## Calculated Fermi velocity and density of states near the Fermi level of crystals of space group Pmma

For 6 crystals of space group Pmma, the Fermi velocity and density of states near the Fermi level were calculated with LDA using FLEUR MaX-R8.1, and the values are given below. Relaxation of the crystal structures was carried out earlier with PBEsol. It should be kept in mind that the mean atomic mass is given by the formula alone.

```
crystal  mean atomic mass (u)  mean Fermi velocity (×10⁵ m/s)  DOS within 0.2 eV of the Fermi level (states/eV per atom)
TiPt                      121                            3.40                                                       1.01
NiMo                       77                            3.27                                                       0.89
SrCa                       64                            2.24                                                       1.26
IrMo                      144                            5.53                                                       0.67
RuMo                       99                            3.62                                                       1.22
CoMo                       77                            3.91                                                       0.89
```

For SrCa a density of states near the Fermi level of 1.26 states/eV per atom was obtained, the highest in the set, and for IrMo one of 0.67 states/eV per atom, the lowest. Crystals with a higher Fermi velocity tend to have a lower density of states near the Fermi level. This tendency is not followed by RuMo and NiMo. Although RuMo has the higher Fermi velocity (3.62 ×10⁵ m/s, compared with 3.27 ×10⁵ m/s for NiMo), its density of states near the Fermi level of 1.22 states/eV per atom is higher than the 0.89 states/eV per atom of NiMo.